Maximum atomic spin moment and gap between filled and empty levels of point defects in crystals that contain oxygen

The maximum atomic spin moment and gap between filled and empty levels shown here for 13 point defects in crystals that contain oxygen are calculated values. VASP was used, with HSE06 as the method. All structures had been relaxed beforehand, with PBE.

```
crystal   crystal structure                                                                 defect  max. spin moment of an atom (μB)  gap between filled and empty levels (eV)
ScAlO3                   Cm                                                               16.7% Ti                             0.747                                      2.46
CeO2                 I4/mmm     N-doped, +1.6% biaxial strain in the (001) plane, cell of 24 atoms                             0.541                                      1.90
ScHO2                  Pnma                                           Sc vacancy, cell of 31 atoms                             0.602                                      1.41
Ga2CdO4              spinel                                           Cd vacancy, cell of 27 atoms                             0.446                                      1.34
VAlO4                P6_3mc                                             Pb-doped, cell of 36 atoms                             0.232                                      1.26
PbTiO3                 Cmm2                          25% In, +1% biaxial strain in the (110) plane                             0.458                                      1.16
Ta2O5                  Cmmm  Ta vacancy, +1.5% biaxial strain in the (001) plane, cell of 41 atoms                             1.280                                      0.70
K2CaC2O6               R-3m                                             Sr-doped, cell of 44 atoms                             0.052                                      0.67
MgO                wurtzite                                           Mg vacancy, cell of 35 atoms                             0.396                                      0.02
Rb2Sn2O3               R-3m                             Rb vacancy (site 2 of 2), cell of 27 atoms                             0.063                                      0.00
Hf3GeO8               P-43m                                       F interstitial, cell of 25 atoms                             0.115                                      0.00
K2Sn2O3                R-3m                                             Sb-doped, cell of 28 atoms                             0.122                                      0.00
ZnGeO3                  R-3                                                                 25% Ga                             0.165                                      0.00
```

When the crystals are compared by gap between filled and empty levels, those with the larger values are mostly found to have a larger maximum atomic spin moment too. An exception is found for Sr-doped K2CaC2O6 and ZnGeO3 with 25% Ga: the gap between filled and empty levels of Sr-doped K2CaC2O6 is larger (0.67 eV against 0.00 eV), yet its maximum atomic spin moment is smaller (0.052 μB against 0.165 μB). Of all crystals in the table, Sr-doped K2CaC2O6 has the smallest maximum atomic spin moment (0.052 μB) and the Ta vacancy in Ta2O5 the largest (1.280 μB).